## Minimum optical phonon frequency, maximum zone-centre phonon frequency without LO shift and shear modulus of crystals of space group Imm2 that contain gallium

The minimum optical phonon frequency, maximum zone-centre phonon frequency without LO shift and shear modulus of 10 crystals of space group Imm2 that contain gallium follow. They were calculated with UPET, using PET-MAD-S 1.6. Mean atomic mass comes from the chemical formula alone, not from the calculations.

<table>
<tr><th>crystal</th><th>min. optical phonon at Γ (cm⁻¹)</th><th>max. phonon at Γ, no LO shift (cm⁻¹)</th><th>mean atomic mass (u)</th><th>shear modulus (GPa)</th></tr>
<tr><td>SrAl2Ga2</td><td>55.3</td><td>331.0</td><td>56.21</td><td>27.08</td></tr>
<tr><td>AlGa4Sb5</td><td>46.8</td><td>315.9</td><td>91.47</td><td>27.68</td></tr>
<tr><td>AlGa2Sb2As</td><td>61.1</td><td>343.5</td><td>80.81</td><td>33.28</td></tr>
<tr><td>SrZn2Ga2</td><td>63.2</td><td>190.0</td><td>71.57</td><td>33.72</td></tr>
<tr><td>AlGaInAs3</td><td>62.6</td><td>364.2</td><td>72.72</td><td>34.68</td></tr>
<tr><td>Al2Ga2InAs5</td><td>52.5</td><td>382.0</td><td>68.28</td><td>36.74</td></tr>
<tr><td>Ga2In3P5</td><td>60.9</td><td>362.8</td><td>63.88</td><td>37.63</td></tr>
<tr><td>Al3Ga2As2P3</td><td>80.3</td><td>426.7</td><td>46.32</td><td>44.71</td></tr>
<tr><td>Al2GaP3</td><td>117.4</td><td>437.8</td><td>36.10</td><td>48.09</td></tr>
<tr><td>Al2Ga3As3N2</td><td>82.2</td><td>698.0</td><td>51.59</td><td>57.86</td></tr>
</table>

The shear modulus is highest for Al2Ga3As3N2, 57.86 GPa, and lowest for SrAl2Ga2, 27.08 GPa. As a rule, the shear modulus is higher where the maximum zone-centre phonon frequency without LO shift is higher. The rule is not strict. An exception: SrAl2Ga2 has a higher maximum zone-centre phonon frequency without LO shift than SrZn2Ga2 (331.0 cm⁻¹ against 190.0 cm⁻¹). Its shear modulus is lower all the same (27.08 GPa against 33.72 GPa).